### Table of maximum zone-centre phonon frequency without LO shift and elastic constant C11 for crystals that contain tungsten

Here you find 12 crystals that contain tungsten with their maximum zone-centre phonon frequency without LO shift and elastic constant C11, each calculated with PET-MAD-S 1.6 in UPET.

\begin{tabular}{lrrr}
\hline
crystal & structure & max. phonon at Γ, no LO shift (cm⁻¹) & C11 (GPa) \\
\hline
Ba2CaWSe6 & I4/m & 255.58 & 70 \\
Ti2TaW & Heusler & 233.75 & 123 \\
NaScW2O8 & I-4 & 927.58 & 179 \\
Li2HfWO6 & P4/m & 906.90 & 233 \\
RuWC2 & P3m1 & 693.14 & 296 \\
ZrWN & P3m1 & 518.76 & 310 \\
TiAlWC & P-6m2 & 643.01 & 312 \\
WMo & CsCl type & 178.49 & 348 \\
W2SiB & P-6m2 & 696.68 & 366 \\
TiWN & P31m & 637.53 & 390 \\
WMoB4 & R3m & 877.27 & 486 \\
W4MoN5 & P-6m2 & 500.30 & 529 \\
\hline
\end{tabular}

The maximum zone-centre phonon frequency without LO shift is highest for NaScW2O8, at 927.58 cm⁻¹, and lowest for WMo, at 178.49 cm⁻¹. In this table the maximum zone-centre phonon frequency without LO shift does not follow the elastic constant C11 in any clear way.